All 16 crystals of two elements in the table were calculated in SIESTA with PW91, and the density of states near the Fermi level and mean nearest-neighbour distance given are the resulting values.

```
crystal             DOS within 0.2 eV of the Fermi level (states/eV per atom)  mean nearest-neighbour distance (Å)
MoSi2 (I4/mmm)                                                           0.09                                2.610
AlIr (CsCl type)                                                         0.26                                2.618
In3Pt2 (P-3m1)                                                           0.26                                2.768
ZrN (NiAs type)                                                          0.28                                2.305
NiSi (Pnma)                                                              0.29                                2.294
Ag4Bi (Ccce)                                                             0.32                                2.879
PdSi (P2_13)                                                             0.32                                2.594
ZrTe (NiAs type)                                                         0.43                                2.947
Li5Zn2 (R-3m)                                                            0.43                                2.693
NaSn2 (I4/mmm)                                                           0.47                                3.235
Li2Mg (Cmcm)                                                             0.49                                2.943
NbRh3 (Cu3Au type)                                                       0.61                                2.757
TiCu (P4/nmm)                                                            0.62                                2.597
NiAs (NiAs type)                                                         0.62                                2.467
IrMo (Pmma)                                                              0.70                                2.727
PdO2 (rutile)                                                            0.87                                1.991
```

- The density of states near the Fermi level ranges from 0.09 states/eV per atom for MoSi2 up to 0.87 states/eV per atom for PdO2.
- Across these crystals, the mean nearest-neighbour distance and the density of states near the Fermi level do not appear to be related in any obvious way.
- Taking only the 3 crystals that contain silicon, the mean density of states near the Fermi level is 0.23 states/eV per atom. For the others it is 0.49 states/eV per atom.